# Results for crystals of space group R3m that contain oxygen: minimum direct gaps

The table gives minimum direct gaps for 11 crystals of space group R3m that contain oxygen, calculated with HSE06@PBE in GPAW. The structures had been relaxed beforehand with PBEsol. The mean atomic mass comes from the formula, not from the calculations.

```
crystal    mean atomic mass (u)  minimum direct gap (eV)
LiCNO                        12                     6.39
NaCNO                        16                     6.06
KCNO                         20                     6.05
RbClO3                       34                     6.78
LiZn5O3F5                    34                     3.80
AlInO3                       38                     4.12
KIO3                         43                     3.02
BaMgSO                       52                     3.71
SrHfO3                       63                     5.91
AlAgPt3O8                    65                     2.80
ZrSnPb2O6                    72                     4.11
```

Of the crystals listed, RbClO3 has the largest minimum direct gap (6.78 eV). The smallest belongs to AlAgPt3O8 (2.80 eV). Crystals with a higher mean atomic mass mostly have a smaller minimum direct gap. SrHfO3 goes against this. Its mean atomic mass is higher than that of LiZn5O3F5 (63 u against 34 u), yet its minimum direct gap is larger (5.91 eV against 3.80 eV). LiCNO 6.39 eV, NaCNO 6.06 eV, KCNO 6.05 eV: with one element going down the group, the minimum direct gap decreases each time.